### Results for crystals that contain selenium: minimum direct gaps

The following table holds calculated values of the minimum direct gaps for 9 crystals that contain selenium. The calculations were done with PBE+D3(BJ) in GPAW 26.7.0. Structural relaxation had been carried out beforehand with PBE. The mean atomic mass in the table was not calculated but follows from the formula of each crystal.

| crystal | minimum direct gap (eV) | mean atomic mass (u) |
|---|---|---|
| Cd2TeSe (R3m) | 0.169 | 107.85 |
| Zn2Hg2SeS3 (Pmm2) | 0.281 | 88.39 |
| Zn2CdHgSe4 (P-42m) | 0.298 | 94.96 |
| Zn4Te3Se (P3m1) | 0.600 | 90.41 |
| AlAgSe2 (I-42d) | 1.097 | 73.20 |
| SnSe2 (I-42d) | 1.304 | 92.22 |
| In2SeS (Pmn2_1) | 1.490 | 85.17 |
| NaBiP2Se6 (P2_1) | 1.833 | 76.77 |
| Be2SeS (P-4m2) | 2.752 | 32.26 |

A tendency can be seen for the minimum direct gap to be smaller where the mean atomic mass is higher. An exception is seen with SnSe2 and Zn2Hg2SeS3: SnSe2 has the higher mean atomic mass (92.22 u against 88.39 u), yet its minimum direct gap (1.304 eV) is larger than that of Zn2Hg2SeS3 (0.281 eV).